For 11 crystals that contain tungsten, the volume per atom, formation energy and density of states near the Fermi level were calculated with PBEsol using VASP, and the results are collected in the table below. Note the mean atomic mass column: it comes straight from the formula rather than from the calculations.

| crystal | volume per atom (Å³) | formation energy (eV/atom) | DOS within 0.2 eV of the Fermi level (states/eV per atom) | mean atomic mass (u) |
|---|---|---|---|---|
| NbW3 (Cu3Au type) | 16.500 | 0.50 | 1.4 | 161.11 |
| AgW4 (I4/mmm) | 15.985 | 0.45 | 0.9 | 168.65 |
| Ta3Al2W3 (R32) | 16.101 | −0.11 | 0.8 | 143.54 |
| TiCo4Ir2W (Amm2) | 12.269 | −0.34 | 0.8 | 106.48 |
| TaWMoC3 (R3) | 10.588 | −0.23 | 0.4 | 82.80 |
| W2As3 (C2/m) | 17.099 | −0.12 | 0.4 | 118.49 |
| TiWC2 (P-6m2) | 11.764 | −0.38 | 0.4 | 63.93 |
| TaNb3WC5 (R3m) | 10.832 | −0.49 | 0.4 | 70.36 |
| W2Si3C5 (P3m1) | 11.299 | 0.20 | 0.4 | 51.20 |
| HfWCN (R3m) | 10.893 | −0.82 | 0.3 | 97.09 |
| LiW2O6 (Fm-3m) | 12.519 | −2.22 | 0.1 | 52.29 |

The density of states near the Fermi level and the formation energy broadly move together. A crystal with a higher density of states near the Fermi level will usually have a higher formation energy, though not always. TiCo4Ir2W and W2Si3C5 go against this tendency. The density of states near the Fermi level is higher for TiCo4Ir2W (0.8 states/eV per atom) than for W2Si3C5 (0.4 states/eV per atom), whereas the formation energy of TiCo4Ir2W, −0.34 eV/atom, is lower than that of W2Si3C5, 0.20 eV/atom. NbW3 has the highest formation energy in the table, at 0.50 eV/atom, whereas the lowest formation energy belongs to LiW2O6, at −2.22 eV/atom. Not all of these crystals are necessarily obtainable in practice. Some exist only on paper, and calculations like these cannot settle the question.